### Table of surface energy and mean nearest-neighbour distance, films that contain gallium

15 films that contain gallium are listed below with their surface energy and mean nearest-neighbour distance. All values were calculated with PET-MAD-S 1.6 in UPET 0.3.1.

```
crystal             crystal structure    film  surface energy (J/m²)  mean nearest-neighbour distance (Å)
Al2Ga2C3(11-20)                  R-3m   8.4 Å                   1.86                               1.9671
ScGaN2(010)                    Pmc2_1  17.8 Å                   1.86                               1.9776
Ga2O3(110)                       C2/m  12.0 Å                   1.77                               1.8351
ScAlGaN3(110)                    I4mm   4.3 Å                   1.19                               2.0259
SrAl2GaSi(11-20)                P-3m1   8.4 Å                   0.85                               2.6411
Ga5SbAs2P2(100)                  Imm2   8.0 Å                   0.68                               2.4097
GaAgBrN(11-20)                    R3m   5.0 Å                   0.60                               2.0779
Ga3As2N(100)                     Imm2   7.6 Å                   0.57                               2.0879
AlGaSbAs(11-20)                   R3m   4.2 Å                   0.55                               2.4611
GaInAsP(010)                       Cm   4.1 Å                   0.54                               2.3874
Ga2InAs3(100)                    Imm2   4.1 Å                   0.51                               2.4421
Ga2In2SbAs3(11-20)                R3m   4.2 Å                   0.47                               2.5098
GaIn4Sb5(010)                      Cm   9.3 Å                   0.47                               2.7506
GaBi(110)                 zinc blende  13.4 Å                   0.41                               2.7432
GaSe(10-10)                 NiAs type  13.3 Å                   0.26                               2.6654
```

A higher surface energy mostly goes with a smaller mean nearest-neighbour distance in this table. One case against the trend: for SrAl2GaSi(11-20) the surface energy is 0.85 J/m² and the mean nearest-neighbour distance is 2.6411 Å, for GaInAsP(010) the surface energy is 0.54 J/m² and the mean nearest-neighbour distance is 2.3874 Å. The higher surface energy here comes with the larger mean nearest-neighbour distance.